We calculated the lattice parameter a, formation energy, density and Fermi velocity of 6 crystals of space group Fm-3m with HSE06 in the unnamed code. The results are collected in the table.

| crystal | a (Å) | formation energy (eV/atom) | density (g/cm³) | mean Fermi velocity (×10⁵ m/s) |
|---|---|---|---|---|
| TaMo3 | 6.342 | -0.120 | 12.2 | 8.760 |
| NbMo3 | 6.332 | -0.092 | 10.0 | 8.572 |
| VMo3 | 6.182 | -0.115 | 9.5 | 8.130 |
| Nb3W | 6.500 | -0.017 | 11.2 | 6.844 |
| TiMo3 | 6.256 | -0.073 | 9.1 | 6.359 |
| Nb3Ru | 6.399 | -0.293 | 9.6 | 5.736 |

In this set, VMo3 has the smallest lattice parameter a, 6.182 Å, and Nb3W the largest, 6.500 Å. The density and the lattice parameter a tend to rise together: a higher density usually comes with a larger lattice parameter a. The tendency fails for TaMo3 and Nb3W. Although TaMo3 has the higher density, 12.2 g/cm³ against 11.2 g/cm³, its lattice parameter a of 6.342 Å is smaller than the 6.500 Å of Nb3W.